Here we have calculated the electron affinity, ionisation energy and band gap for 9 single layers, using optB86b-vdW as the method and VASP 6.6.1 as the program, and collected the results in a table. Before these calculations, the crystal structures had already been relaxed with a different method, r2SCAN+D3(BJ).

| crystal | electron affinity (eV) | ionisation energy (eV) | band gap (eV) |
|---|---|---|---|
| NbI2O | 4.50 | 5.4 | 0.896 |
| BiBrO | 4.94 | 7.4 | 2.454 |
| Sn4TeSe4S3 | 5.40 | 6.1 | 0.695 |
| InSbS | 3.71 | 5.5 | 1.790 |
| GaSe | 3.92 | 5.9 | 2.018 |
| GaTe | 3.92 | 5.4 | 1.518 |
| AlClO | 2.00 | 7.9 | 5.943 |
| TiGeTe6 | 4.54 | 4.9 | 0.376 |
| BiSbTe3 | 4.52 | 5.3 | 0.765 |

Reading down the column, we find that the band gap is largest for AlClO, at 5.943 eV, and smallest for TiGeTe6, at 0.376 eV. There is a clear trend between the ionisation energy and the band gap. On the whole, the crystals with a higher ionisation energy also show a larger band gap. Not every pair follows the trend, however. Sn4TeSe4S3 has a higher ionisation energy than GaTe, with 6.1 eV compared with 5.4 eV, but its band gap of 0.695 eV is smaller than the 1.518 eV of GaTe. Averaged over the 3 crystals that contain oxygen, the band gap is 3.098 eV. For all the other crystals, the average is 1.194 eV.